With HSE06@PBE in GPAW, the minimum direct gap and ionisation energy were calculated for 11 films with (110) faces. The results are listed in the table. For the structures, an earlier relaxation with PBE was used.

```json
[
  {"crystal": "InP(110)", "crystal structure": "zinc blende", "film": "4.2 Å", "minimum direct gap (eV)": 2.51, "ionisation energy (eV)": 5.82},
  {"crystal": "CdSiAs2(110)", "crystal structure": "I-42d", "film": "4.2 Å", "minimum direct gap (eV)": 1.64, "ionisation energy (eV)": 5.73},
  {"crystal": "GaN(110)", "crystal structure": "zinc blende", "film": "6.4 Å", "minimum direct gap (eV)": 2.73, "ionisation energy (eV)": 6.65},
  {"crystal": "ZnO(110)", "crystal structure": "zinc blende", "film": "8.2 Å", "minimum direct gap (eV)": 2.81, "ionisation energy (eV)": 7.49},
  {"crystal": "CdS(110)", "crystal structure": "zinc blende", "film": "10.5 Å", "minimum direct gap (eV)": 2.37, "ionisation energy (eV)": 6.64},
  {"crystal": "MgTe(110)", "crystal structure": "zinc blende", "film": "6.9 Å", "minimum direct gap (eV)": 3.13, "ionisation energy (eV)": 6.17},
  {"crystal": "Ta2O5(110)", "crystal structure": "Cmmm", "film": "7.4 Å", "minimum direct gap (eV)": 4.90, "ionisation energy (eV)": 7.92},
  {"crystal": "BN(110)", "crystal structure": "zinc blende", "film": "9.0 Å", "minimum direct gap (eV)": 4.26, "ionisation energy (eV)": 7.58},
  {"crystal": "PbTe(110)", "crystal structure": "rock salt", "film": "18.6 Å", "minimum direct gap (eV)": 1.26, "ionisation energy (eV)": 5.05},
  {"crystal": "SnS2(110)", "crystal structure": "Fd-3m", "film": "7.9 Å", "minimum direct gap (eV)": 1.83, "ionisation energy (eV)": 6.65},
  {"crystal": "Si(110)", "crystal structure": "diamond", "film": "15.5 Å, H-capped", "minimum direct gap (eV)": 1.51, "ionisation energy (eV)": 5.00}
]
```

- At the top of the range in minimum direct gap stands Ta2O5(110), with 4.90 eV. At the bottom stands PbTe(110), with 1.26 eV.
- Crystals with a higher ionisation energy mostly have a larger minimum direct gap as well. This is a tendency, not a strict rule.
- Against this tendency, the minimum direct gap of SnS2(110) (1.83 eV) is smaller than that of MgTe(110) (3.13 eV), although SnS2(110) has a higher ionisation energy (6.65 eV against 6.17 eV).